## A table of maximum zone-centre phonon frequency without LO shift and electronic permittivity for crystals that contain rubidium

Here we look at 15 crystals that contain rubidium. For each one, the maximum zone-centre phonon frequency without LO shift and electronic permittivity were calculated with PBEsol, using VASP.

| crystal | structure | max. phonon at Γ, no LO shift (cm⁻¹) | electronic relative permittivity |
|---|---|---|---|
| RbAlC2O6 | R-3 | 1439.4 | 2.61 |
| Rb3NbO8 | I-42m | 913.3 | 2.84 |
| Rb2NbSbO6 | Fm-3m | 797.8 | 5.17 |
| Rb2CdSe2O6 | R-3m | 790.3 | 3.29 |
| Rb2TaNbO6 | P4/mmm | 765.1 | 6.30 |
| RbHf2GaO6 | P4/mmm | 757.9 | 4.19 |
| Rb2BaZnF6 | P4/mmm | 566.6 | 2.22 |
| RbScO2 | R-3m | 512.3 | 4.11 |
| RbH | rock salt | 434.2 | 2.96 |
| Rb4SnS4 | P-43m | 324.6 | 3.68 |
| Rb2Ca2BrCl5 | Cmmm | 279.4 | 2.75 |
| Rb2AgSbCl6 | Fm-3m | 277.9 | 4.74 |
| RbKS | P4/nmm | 198.4 | 3.52 |
| RbLuTe2 | R-3m | 145.1 | 6.94 |
| Cs3RbI4 | Im-3m | 71.5 | 3.46 |

There is no clear link between the electronic permittivity and the maximum zone-centre phonon frequency without LO shift among these crystals. Of the crystals in the table, RbLuTe2 has the highest electronic permittivity, at 6.94, and Rb2BaZnF6 has the lowest, at 2.22.